Listed below are the maximum atomic spin moment and density of states near the Fermi level of 6 point defects in crystals that contain scandium, each computed at the r2SCAN level with VASP. Before the properties were calculated, each structure had been relaxed at the PBEsol level.

```
crystal   crystal structure                                     defect  max. spin moment of an atom (μB)  DOS within 0.4 eV of the Fermi level (states/eV per atom)
ScV4N5               P4/mmm  N vacancy (4-fold site), cell of 29 atoms                              0.34                                                       0.38
ScCo2Sn             Heusler                 Ta-doped, cell of 32 atoms                              0.96                                                       0.43
ScMnAsO              P4/nmm                 Hf-doped, cell of 32 atoms                              2.21                                                       0.41
ScFe2              P6_3/mmc                                   12.5% Cu                              2.35                                                       0.67
YScFe4                F-43m                Y vacancy, cell of 23 atoms                              2.44                                                       0.91
Sc2MnPt9             P4/mmm        Mn-on-Sc antisite, cell of 24 atoms                              4.07                                                       0.68
```

- The maximum atomic spin moment was largest for the Mn-on-Sc antisite in Sc2MnPt9 (4.07 μB) and smallest for the N vacancy in ScV4N5 (0.34 μB).
- On the whole, the density of states near the Fermi level and the maximum atomic spin moment rose together: crystals whose density of states near the Fermi level was higher mostly also had a larger maximum atomic spin moment.
- For Ta-doped ScCo2Sn and Hf-doped ScMnAsO, the relation was reversed: Ta-doped ScCo2Sn had the higher density of states near the Fermi level (0.43 states/eV per atom, compared with 0.41 states/eV per atom), yet its maximum atomic spin moment (0.96 μB) was smaller than that of Hf-doped ScMnAsO (2.21 μB).